Substitution energy, distance to the site's neighbours and change in volume per atom for point defects in crystals that contain gold

The table lists 9 point defects in crystals that contain gold. For each, it gives the substitution energy, distance to the site's neighbours and change in volume per atom. The values were calculated with r2SCAN in VASP.

| crystal | crystal structure | defect | substitution energy (eV) | mean distance to neighbours (Å) | change in volume (%) |
|---|---|---|---|---|---|
| BaAu5 | P6/mmm | La-doped, cell of 36 atoms | 0.08 | 3.53 | -0.936 |
| LiAuSn2 | P-3m1 | Cd-doped, cell of 36 atoms | 0.81 | 2.99 | 0.961 |
| Ti3Au | Pm-3n | In-doped, cell of 32 atoms | 0.81 | 2.90 | 1.034 |
| Ga2InAu2 | P6_3/mmc | Cd-doped, cell of 30 atoms | 0.23 | 2.86 | -0.162 |
| AuPt3 | Cmmm | Zn-doped, cell of 32 atoms | -1.82 | 2.77 | -0.782 |
| Ga2Au | antifluorite | Sn-doped, cell of 24 atoms | 0.33 | 2.73 | 1.891 |
| ThAl2Au2 | P4/nmm | Cd-doped, cell of 30 atoms | 1.70 | 2.67 | 0.875 |
| Cs4Au7Sn2 | R-3m | Al-doped, cell of 26 atoms | -0.05 | 2.60 | -1.839 |
| Au2P3 | C2/m | Cd-doped, cell of 30 atoms | 0.63 | 2.50 | 0.885 |

We saw a tendency in the table. Where the substitution energy was higher, the change in volume per atom was mostly larger too. Cd-doped ThAl2Au2 went against this. Its substitution energy was higher than that of Sn-doped Ga2Au (1.70 eV against 0.33 eV). Yet its change in volume per atom was smaller: 0.875 % against 1.891 %. Cd-doped ThAl2Au2 had the highest substitution energy in the table, 1.70 eV. Zn-doped AuPt3 had the lowest, -1.82 eV.

Neutral defects were used. Each energy counted atoms as exchanged with the pure elements.